For 9 films with (001) faces, we calculated the surface energy and mean nearest-neighbour distance. The calculations used SevenNet-0 and were carried out in SevenNet.

| crystal | crystal structure | film | surface energy (J/m²) | mean nearest-neighbour distance (Å) |
|---|---|---|---|---|
| CoB(001) | Pnma | 7.8 Å | 2.60 | 1.93 |
| IrO2(001) | rutile | 6.3 Å | 1.51 | 1.90 |
| Pd(001) | fcc | 11.7 Å | 1.24 | 2.74 |
| GeO2(001) | Pbcn | 7.2 Å | 1.08 | 1.80 |
| FeTe2(001) | Pnnm | 9.6 Å | 0.86 | 2.46 |
| Ba2PbO4(001) | I4/mmm | 19.9 Å | 0.51 | 2.33 |
| Mg2Cd(001) | Cmcm | 7.6 Å | 0.51 | 3.05 |
| ScBi(001) | rock salt | 15.0 Å | 0.50 | 2.97 |
| CuAgSn(001) | I4/mmm | 6.4 Å | 0.31 | 2.76 |

In most cases, the crystals with the larger mean nearest-neighbour distance show the lower surface energy. Compare CoB(001) with GeO2(001). The mean nearest-neighbour distance is 1.93 Å for CoB(001) and 1.80 Å for GeO2(001). The surface energy is 2.60 J/m² for CoB(001) and 1.08 J/m² for GeO2(001). So CoB(001) has the larger mean nearest-neighbour distance but the higher surface energy. The surface energy is highest for CoB(001) (2.60 J/m²) and lowest for CuAgSn(001) (0.31 J/m²).